### Crystals that contain cobalt: elastic constant C11 and bulk modulus

The table covers 12 crystals that contain cobalt. Its columns give the elastic constant C11 and bulk modulus, computed with PET-OMat-S in UPET.

```
crystal	structure	C11 (GPa)	bulk modulus (GPa)
Co2NiCu	R-3m	331.9	185.95
Mn3CoSi4	R3	329.5	166.51
Nb4Co4SiGe3	P-43m	310.4	180.86
NbCo6Si2Ge4	P-6m2	299.9	180.63
CoIrSi4	P4/mmm	242.2	167.53
CoNi4Si10	I4/mmm	211.2	144.07
CoPd2Si6	P-3m1	197.4	134.48
Sr2MnCoO6	P4/mmm	193.7	121.72
Al3CoNiCu	P4mm	193.3	144.78
AlCo2Ag2As	P3m1	173.1	91.37
CoRhBiAs	P3m1	150.6	121.92
Al9CdCoMo	P-6m2	131.5	64.18
```

On the whole, a crystal with a higher bulk modulus also has a higher elastic constant C11. This is a tendency, not a law. NbCo6Si2Ge4 is an exception. Its bulk modulus is higher than that of Mn3CoSi4 (180.63 GPa against 166.51 GPa). Yet its elastic constant C11 is lower: 299.9 GPa against 329.5 GPa.

Co2NiCu has the highest elastic constant C11 in the table, at 331.9 GPa. Al9CdCoMo has the lowest elastic constant C11, at 131.5 GPa. For the 3 crystals that contain aluminium, the elastic constant C11 averages 166.0 GPa. For all the others it averages 251.9 GPa.